**Computed work function and density of states near the Fermi level of films with (110) faces**

Here is a table of 6 films with (110) faces with their work function and density of states near the Fermi level, all calculated with r2SCAN+SOC in the unnamed plane-wave code. The atomic positions and cell shapes were taken from a prior PBE relaxation.

```
crystal,crystal structure,film,work function (eV),DOS within 0.2 eV of the Fermi level (states/eV per atom)
W(110),bcc,13.5 Å,4.91,0.551
Al2CuIr(110),Cmme,6.5 Å,4.81,0.471
HfTiSi2Ge2(110),F222,6.5 Å,4.71,0.429
Mo(110),bcc,6.7 Å,4.70,0.912
Al3Ru5Ge2(110),–,"11 Å, Ge at the surface",4.67,0.768
TiW2(110),C2/m,7.8 Å,3.90,1.026
```

If you compare work functions and densities of states near the Fermi level, the crystals with the larger work functions mostly have the lower densities of states near the Fermi level. The trend does not hold everywhere. W(110) has a larger work function than HfTiSi2Ge2(110) (4.91 eV vs. 4.71 eV), and still its density of states near the Fermi level (0.551 states/eV per atom) is higher than that of HfTiSi2Ge2(110) (0.429 states/eV per atom). The highest density of states near the Fermi level in the table belongs to TiW2(110) (1.026 states/eV per atom), and the lowest to HfTiSi2Ge2(110) (0.429 states/eV per atom).